# Computed effective electron mass and bulk modulus for crystals that contain gallium

Below are the effective electron mass and bulk modulus of 10 crystals that contain gallium. All values were calculated with LDA in SIESTA.

\begin{tabular}{lrrr}
\hline
crystal & structure & electron mass (mₑ) & bulk modulus (GPa) \\
\hline
MgGa4CdO8 & F-43m & 0.24 & 183 \\
Ga3InSe4 & P3m1 & 0.07 & 37 \\
GaInS2 & R3m & 0.14 & 37 \\
GaN & wurtzite & 0.19 & 198 \\
GaAs & wurtzite & 0.03 & 73 \\
AgGaS2 & I-42d & 0.14 & 78 \\
GaInP2 & P-4m2 & 0.08 & 77 \\
YGaN2 & P-4m2 & 0.24 & 141 \\
GaP & wurtzite & 0.17 & 87 \\
AlGa2InO6 & R3 & 0.25 & 210 \\
\hline
\end{tabular}

As a tendency, crystals with a higher bulk modulus also showed a larger effective electron mass. This did not hold for GaN and YGaN2. GaN had a higher bulk modulus (198 GPa, against 141 GPa for YGaN2), and yet its effective electron mass was smaller: 0.19 mₑ against 0.24 mₑ.